Here are the calculated effective electron mass and effective hole mass for 7 crystals of space group P3m1, obtained with PBEsol+D3(BJ) in GPAW. Before these calculations, the structures were relaxed with PBEsol, a different method. Unlike the other columns, the mean atomic mass follows directly from the formula.

```json
[
  {"crystal": "GaAlN2", "mean atomic mass (u)": 31.18, "electron mass (mₑ)": 0.235, "hole mass (mₑ)": 0.7},
  {"crystal": "MgZn2CdS4", "mean atomic mass (u)": 49.46, "electron mass (mₑ)": 0.171, "hole mass (mₑ)": 0.5},
  {"crystal": "MgZn2S3", "mean atomic mass (u)": 41.87, "electron mass (mₑ)": 0.183, "hole mass (mₑ)": 0.4},
  {"crystal": "MgZn2SeS2", "mean atomic mass (u)": 49.69, "electron mass (mₑ)": 0.158, "hole mass (mₑ)": 0.3},
  {"crystal": "MgZn2BeTe4", "mean atomic mass (u)": 84.31, "electron mass (mₑ)": 0.127, "hole mass (mₑ)": 0.3},
  {"crystal": "MgZn2Se3", "mean atomic mass (u)": 65.33, "electron mass (mₑ)": 0.112, "hole mass (mₑ)": 0.3},
  {"crystal": "MgZn2Te3", "mean atomic mass (u)": 89.64, "electron mass (mₑ)": 0.102, "hole mass (mₑ)": 0.2}
]
```

The effective electron mass is largest for GaAlN2 (0.235 mₑ) and smallest for MgZn2Te3 (0.102 mₑ). The mean atomic mass and the effective electron mass mostly run opposite: where the mean atomic mass is higher, the effective electron mass tends to be smaller. Compare MgZn2BeTe4 with MgZn2Se3: mean atomic mass 84.31 u against 65.33 u, effective electron mass 0.127 mₑ against 0.112 mₑ. The mean atomic mass of MgZn2BeTe4 is higher, and still its effective electron mass is larger. With one element replaced by the next down its group, the effective electron mass falls throughout: MgZn2S3 0.183 mₑ, MgZn2Se3 0.112 mₑ, MgZn2Te3 0.102 mₑ.